The table below lists the maximum atomic spin moment and maximum gap near the Fermi level of 8 point defects in crystals that contain zinc. All values were calculated with WC using SIESTA 5.4.2. The crystal structures had been relaxed beforehand with r2SCAN.

| crystal | crystal structure | defect | max. spin moment of an atom (μB) | max. gap near the Fermi level (eV) |
|---|---|---|---|---|
| ZnTe | zinc blende | Re-doped, cell of 32 atoms | 0.74 | 0.8 |
| ZnCu2SiS4 | Pmn2_1 | Sb-doped, cell of 32 atoms | 0.17 | 1.1 |
| MgZn4S5 | R3m | 6.67% P | 0.59 | 1.6 |
| K2MgZnF6 | Fm-3m | 14.3% Tl | 0.37 | 3.1 |
| Mg4ZnO5 | C2/m | Ag-doped, cell of 30 atoms | 0.39 | 1.8 |
| Mg2Zn3O5 | Cm | 16.7% Au | 0.32 | 0.9 |
| ZnGa2O4 | spinel | Ga vacancy, cell of 27 atoms | 0.46 | 2.0 |
| ZnO | zinc blende | Ag-doped, cell of 32 atoms | 0.25 | 0.5 |

The largest maximum atomic spin moment in the table is found for Re-doped ZnTe (0.74 μB), and the smallest maximum atomic spin moment for Sb-doped ZnCu2SiS4 (0.17 μB). For these crystals, knowledge of the maximum atomic spin moment gives no clear indication of the maximum gap near the Fermi level.